The table lists the distance to the site's neighbours and maximum gap near the Fermi level of 13 point defects in crystals that contain lutetium, calculated with PBE in VASP.

| crystal | crystal structure | defect | mean distance to neighbours (Å) | max. gap near the Fermi level (eV) |
|---|---|---|---|---|
| LuBi2ClO4 | P4/mmm | 12.5% Ti | 1.944 | 1.7 |
| LaLuSO2 | P3m1 | Ca-doped, +1.5% biaxial strain in the (0001) plane, cell of 35 atoms | 2.438 | 2.5 |
| LuTaO4 | P2/c | Nb-doped, cell of 24 atoms | 2.024 | 3.8 |
| KLuS2 | R-3m | 14.3% Sr | 3.069 | 2.2 |
| LuF3 | P-3m1 | Sr-doped, cell of 36 atoms | 2.450 | 7.4 |
| LuY2ScO6 | P3m1 | F-doped, cell of 30 atoms | 2.332 | 3.9 |
| Lu3Sc2N5 | R-3m | 6.67% O | 2.393 | 0.3 |
| LaLuO3 | P3m1 | Sc-doped, cell of 30 atoms | 2.074 | 4.0 |
| LaLuTa2O8 | C2 | Nb-doped, cell of 24 atoms | 1.901 | 3.7 |
| LuAl3O6 | R3 | Hg-doped, cell of 40 atoms | 2.330 | 3.4 |
| NaLuO2 | I4_1/amd | Li-doped, cell of 32 atoms | 2.192 | 4.3 |
| LuScB2O6 | R-3 | Ti-doped, cell of 40 atoms | 2.131 | 3.0 |
| LuAlO3 | R3m | Ti-doped, cell of 35 atoms | 2.096 | 2.9 |

The maximum gap near the Fermi level ranges from 0.3 eV for Lu3Sc2N5 with 6.67% O to 7.4 eV for Sr-doped LuF3. Here the distance to the site's neighbours and the maximum gap near the Fermi level do not vary together in any recognizable way. Compare Ca-doped LaLuSO2 and Sr-doped LuF3. Their distances to the site's neighbours, 2.438 Å and 2.450 Å, are close, while their maximum gaps near the Fermi level, 2.5 eV and 7.4 eV, differ markedly.